This page collects elastic constant C33 and lattice parameter a for 18 crystals of space group P-4m2 that contain nitrogen. All values come from PET-OMAD-S calculations in UPET 0.3.1.

| crystal | C33 (GPa) | a (Å) |
|---|---|---|
| Ni2HN | 339.9 | 2.60 |
| GaBN2 | 492.3 | 2.81 |
| InBN2 | 416.6 | 2.92 |
| B2AsN | 342.3 | 2.97 |
| Pt2NCl | 271.1 | 3.01 |
| GaAl3N4 | 274.7 | 3.12 |
| GaAlN2 | 269.0 | 3.14 |
| Ni2BrN | 170.0 | 3.19 |
| ScAl2Ga3N6 | 248.1 | 3.20 |
| ScAlN2 | 225.5 | 3.26 |
| GaIn3N4 | 187.2 | 3.43 |
| RbTiCuN2 | 123.1 | 3.56 |
| Ga2AsN | 177.9 | 3.59 |
| Y3GaN4 | 117.8 | 3.62 |
| Al3InAs2N2 | 119.7 | 3.64 |
| Al4SbP2N | 105.1 | 3.79 |
| In2PN | 125.4 | 3.84 |
| In2SbN | 90.8 | 3.94 |

- As a rule, where the lattice parameter a is larger, the elastic constant C33 is lower.
- Compare In2PN with Y3GaN4: In2PN has the larger lattice parameter a, 3.84 Å against 3.62 Å, while its elastic constant C33 of 125.4 GPa is higher than the 117.8 GPa of Y3GaN4.
- A further case is InBN2, which has a larger lattice parameter a than Ni2HN (2.92 Å and 2.60 Å) but an elastic constant C33 that is higher than the one for Ni2HN (416.6 GPa versus 339.9 GPa).
- The table places GaBN2 at one end of the elastic constant C33 range, with 492.3 GPa, and In2SbN at the other, with 90.8 GPa.
- Averaging the elastic constant C33 gives 417.1 GPa over the 3 crystals that contain boron and 189.7 GPa over the others.